We ran LDA calculations in VASP for 8 crystals that contain bismuth. The table shows the resulting band gap, effective hole mass and effective electron mass. The crystal structures were relaxed beforehand with r2SCAN+D3(BJ). Mean atomic masses were not calculated. They were taken from the formulas.

| crystal | mean atomic mass (u) | band gap (eV) | hole mass (mₑ) | electron mass (mₑ) |
|---|---|---|---|---|
| Bi4Te2Se3S (Pm) | 136.0 | 0.705 | 0.593 | 0.1 |
| Bi4Te2SeS3 (Pm) | 126.6 | 0.891 | 0.794 | 0.2 |
| BiSbTe2Se (Cm) | 133.0 | 0.396 | 0.334 | 0.1 |
| BiSI (Pnma) | 122.6 | 1.641 | 1.327 | 0.3 |
| BiSeI (Pnma) | 138.3 | 1.387 | 0.912 | 0.3 |
| BiIO (Pnma) | 117.3 | 1.864 | 0.743 | 0.5 |
| AgBiP2Se6 (R-3) | 85.3 | 1.174 | 1.656 | 0.2 |
| BiSCl (Pnma) | 92.2 | 1.694 | 0.778 | 0.7 |

5 crystals in the table contain selenium. Their mean effective electron mass is 0.2 mₑ, compared with 0.5 mₑ for the remaining ones. In this table, band gap and effective electron mass tend to rise together. BiIO breaks the pattern when set beside BiSCl. Its band gap is larger (1.864 eV against 1.694 eV). Its effective electron mass, however, is smaller (0.5 mₑ against 0.7 mₑ).